### Computed ionisation energy, electron affinity and minimum direct gap for films with (110) faces that contain sulfur

Below are calculated ionisation energy, electron affinity and minimum direct gap for 13 films with (110) faces that contain sulfur. The values come from LDA calculations run in GPAW. Before these calculations, all structures were relaxed with PBEsol.

```
crystal            crystal structure                     film  ionisation energy (eV)  electron affinity (eV)  minimum direct gap (eV)
Hf3Sn3Te2S10(110)                  –   8 Å, Te at the surface                   5.804                     5.5                    0.258
CdS(110)                 zinc blende                    6.2 Å                   6.073                     4.5                    1.606
AgGaS2(110)                    I-42d                   10.0 Å                   6.158                     4.6                    1.617
CuInS2(110)                    I-42d                    7.8 Å                   5.219                     4.5                    0.699
Hg3SeS2(110)                       –  12 Å, Se at the surface                   5.478                     5.2                    0.282
ZnS(110)                 zinc blende                    5.7 Å                   6.239                     3.9                    2.419
Hg2SeS(110)                   Pmc2_1                   11.0 Å                   5.612                     5.2                    0.401
TiSnS4(110)                     Imma                    7.5 Å                   6.282                     5.7                    0.535
RbInS2(110)                    I-42d                   10.4 Å                   5.335                     3.4                    1.939
SnS(110)                        Pnma                    3.8 Å                   5.345                     4.5                    0.946
Pb2SeS(110)                     P4mm                   12.3 Å                   4.574                     3.6                    0.998
HfSnS4(110)                        –    8 Å, S at the surface                   6.367                     5.5                    0.819
HgS(110)                           –   10 Å, S at the surface                   5.722                     5.3                    0.463
```

ZnS(110) marks the upper end of the minimum direct gap range with 2.419 eV, and Hf3Sn3Te2S10(110) the lower end with 0.258 eV. Crystals with a larger minimum direct gap tend to have a smaller electron affinity. TiSnS4(110) and Hg3SeS2(110) do not follow this: TiSnS4(110) has the larger minimum direct gap (0.535 eV against 0.282 eV), but its electron affinity is larger (5.7 eV against 5.2 eV). A further exception: HfSnS4(110) has the larger minimum direct gap (0.819 eV against 0.401 eV for Hg2SeS(110)), yet its electron affinity is larger (5.5 eV against 5.2 eV). The 3 crystals that contain mercury have a mean minimum direct gap of 0.382 eV. For the others, the mean is 1.184 eV.